Crystals of space group R3: lattice parameter a, Poisson's ratio and entropy at 298 K

The lattice parameter a, Poisson's ratio and entropy at 298 K given here for 14 crystals of space group R3 are computed values. They come from PET-OMAD-S calculations carried out with UPET 0.3.1.

| crystal | a (Å) | Poisson's ratio | entropy at 298 K (J/(K·mol of atoms)) |
|---|---|---|---|
| Co3NiSi4 | 6.20 | 0.2883 | 21.10 |
| Mg2SiGeO6 | 4.86 | 0.2553 | 12.76 |
| Ba3Al3SiGe2H3 | 7.49 | 0.1976 | 26.75 |
| Co3PtSi4 | 6.33 | 0.3352 | 24.30 |
| Ru4Si3Ge | 6.65 | 0.3025 | 25.42 |
| Ca3Ga3GeSn2H3 | 7.37 | 0.2635 | 30.16 |
| Co3PdSi4 | 6.31 | 0.3158 | 23.11 |
| NaLiNb2O6 | 5.28 | 0.2974 | 20.04 |
| Co4Si3Ge | 6.26 | 0.2830 | 22.45 |
| Ba2SrAl3Si3H3 | 7.39 | 0.2022 | 23.75 |
| AlGa3O6 | 4.95 | 0.2928 | 15.43 |
| Ba2SrAl3Ge3H3 | 7.44 | 0.2051 | 27.41 |
| Co3IrSi4 | 6.33 | 0.3145 | 23.10 |
| MgZnGe2O6 | 4.97 | 0.3049 | 16.22 |

The lattice parameter a generally increases with the entropy at 298 K. This holds for most, though not necessarily all, of the crystals. Ru4Si3Ge and Ba2SrAl3Si3H3 run against this trend. Ru4Si3Ge has the higher entropy at 298 K (25.42 J/(K·mol of atoms) against 23.75 J/(K·mol of atoms)). Yet its lattice parameter a is smaller, at 6.65 Å against 7.39 Å. Of all crystals listed, Ca3Ga3GeSn2H3 has the highest entropy at 298 K (30.16 J/(K·mol of atoms)). Mg2SiGeO6 has the lowest entropy at 298 K (12.76 J/(K·mol of atoms)).